Table of ionisation energy, electron affinity and minimum direct gap for films with (001) faces

Below are the ionisation energy, electron affinity and minimum direct gap of 9 films with (001) faces. All values come from optB88-vdW calculations run in SIESTA 5.4.2. The crystal structures used here had been relaxed beforehand with PBEsol.

```
crystal	crystal structure	film	ionisation energy (eV)	electron affinity (eV)	minimum direct gap (eV)
Ta3N5(001)	Cmcm	5.1 Å	5.3	4.5	0.79
TiMoN2O2(001)	C2/m	6.3 Å	6.4	5.1	1.66
Hf3TiO8(001)	Immm	10.1 Å	7.0	5.4	1.66
Ge(001)	diamond	5.7 Å, H-capped	5.3	3.4	1.84
Ba2PbO4(001)	I4/mmm	6.6 Å	3.4	1.8	1.89
TiO2(001)	Pnma	4.5 Å	6.4	4.2	2.18
Y2O3(001)	P-42_1c	5.9 Å	4.1	1.4	2.89
ZrGeO4(001)	I4_1/a	5.3 Å	7.5	3.9	3.74
LaNbO4(001)	I4_1/a	11.5 Å	6.9	3.0	3.90
```

Of all the crystals listed, Hf3TiO8(001) has the largest electron affinity at 5.4 eV, while Y2O3(001) has the smallest at 1.4 eV. Broadly speaking, the crystals whose minimum direct gap is larger are the ones whose electron affinity is smaller. One exception is ZrGeO4(001) compared with Ba2PbO4(001): ZrGeO4(001) has the larger minimum direct gap of the two (3.74 eV against 1.89 eV), yet its electron affinity is larger (3.9 eV against 1.8 eV). A further exception shows up for TiO2(001) and Ge(001). With 2.18 eV against 1.84 eV, TiO2(001) has the larger minimum direct gap of the two, while its electron affinity (4.2 eV) is larger than that of Ge(001) (3.4 eV). The 3 crystals that contain titanium have a mean electron affinity of 4.9 eV, compared with 3.0 eV for the others.